Crystals that contain sulfur: band gaps

I ran PBEsol calculations in GPAW with local orbitals on 17 crystals that contain sulfur to get their band gaps. The table gives the results. Before these calculations I relaxed the structures with r2SCAN. I did not calculate the mean atomic mass. It comes from the chemical formula alone.

| crystal | structure | band gap (eV) | mean atomic mass (u) |
|---|---|---|---|
| ZrSiS4 | R-3m | 0.000 | 41.3 |
| ZrTiS4 | R-3m | 0.000 | 44.6 |
| ZnCu2GeS4 | I-4 | 0.599 | 49.2 |
| Cu2GeS3 | Cc | 0.147 | 49.3 |
| AlAgS2 | Amm2 | 0.000 | 49.7 |
| BaMoS4 | I4_1/a | 0.968 | 60.3 |
| CuInS2 | I-42d | 0.000 | 60.6 |
| Na3Y3Se5S | Cm | 1.826 | 63.6 |
| Ga2TeS2 | I4_1md | 2.061 | 66.2 |
| In2CdS4 | I-42m | 1.281 | 67.2 |
| In2CdS4 | I-4 | 1.485 | 67.2 |
| CdS | wurtzite | 1.039 | 72.2 |
| GeAs2Te2S2 | Imm2 | 0.000 | 77.4 |
| Cd2SeS | Pmn2_1 | 0.615 | 84.0 |
| Cd3Se2S | Immm | 0.000 | 87.9 |
| In2GeTe2S2 | Imm2 | 0.000 | 88.8 |
| TaTlS3 | Pnma | 0.464 | 96.3 |

As far as I can tell, the mean atomic mass and the band gap vary independently in this table. I note that BaMoS4 and CuInS2 share nearly the same mean atomic mass (60.3 u, 60.6 u) but differ clearly in band gap (0.968 eV, 0.000 eV).